### Refractive index and mean nearest-neighbour distance of crystals of two elements

The table covers 11 crystals of two elements. Each row gives refractive index and mean nearest-neighbour distance as calculated with PBEsol, using VASP.

| crystal | long-wavelength refractive index | mean nearest-neighbour distance (Å) |
|---|---|---|
| Y2S3 (P-3m1) | 2.7 | 2.6997 |
| BeSe (zinc blende) | 2.5 | 2.2234 |
| AsO2 (C2/c) | 2.4 | 1.8566 |
| Nb2O5 (Pmmn) | 2.3 | 1.8618 |
| La2O3 (P-3m1) | 2.2 | 2.4176 |
| MgH2 (Pa-3) | 2.2 | 1.9536 |
| SnO2 (I4_1/amd) | 2.0 | 2.0648 |
| GeO2 (I4_1/amd) | 2.0 | 1.8780 |
| Ta2O5 (Pbam) | 2.0 | 1.8637 |
| RbO (Immm) | 1.7 | 2.1485 |
| RbBr (zinc blende) | 1.4 | 3.3105 |

Of all the crystals here, RbBr comes out with the largest mean nearest-neighbour distance (3.3105 Å), while AsO2 has the smallest (1.8566 Å). The mean nearest-neighbour distance tells you little about the refractive index here. The two show no clear link in this table.